For 6 point defects in crystals that contain tin, the density of states near the Fermi level, change in volume per atom and distance to the site's neighbours given below were calculated with HISS using the unnamed plane-wave code.

| crystal | crystal structure | defect | DOS within 0.4 eV of the Fermi level (states/eV per atom) | change in volume (%) | mean distance to neighbours (Å) |
|---|---|---|---|---|---|
| Nb3Sn | Pm-3n | Sb-doped, cell of 32 atoms | 0.883 | -0.12 | 2.9337 |
| Cu3Sn | P6_3/mmc | Ni-doped, cell of 24 atoms | 0.217 | -0.86 | 2.6929 |
| CuSn | NiAs type | Pt-doped, cell of 32 atoms | 0.251 | 0.40 | 2.6828 |
| Ti5Sn3 | P6_3/mcm | Zr-doped, cell of 32 atoms | 0.447 | 0.98 | 3.2147 |
| AuSn | NiAs type | 6.25% Ga | 0.317 | 0.49 | 2.8470 |
| V3Sn | Pm-3n | 8.33% Mo | 0.606 | 0.81 | 2.8496 |

Zr-doped Ti5Sn3 shows the largest distance to the site's neighbours in the table (3.2147 Å), while Pt-doped CuSn shows the smallest distance to the site's neighbours (2.6828 Å). Crystals with a larger distance to the site's neighbours generally have a higher density of states near the Fermi level as well. Ni-doped Cu3Sn has a larger distance to the site's neighbours than Pt-doped CuSn (2.6929 Å against 2.6828 Å), yet its density of states near the Fermi level is lower, at 0.217 states/eV per atom against 0.251 states/eV per atom. The distance to the site's neighbours hardly distinguishes AuSn with 6.25% Ga from V3Sn with 8.33% Mo, at 2.8470 Å and 2.8496 Å, whereas the density of states near the Fermi level differs clearly: 0.317 states/eV per atom against 0.606 states/eV per atom.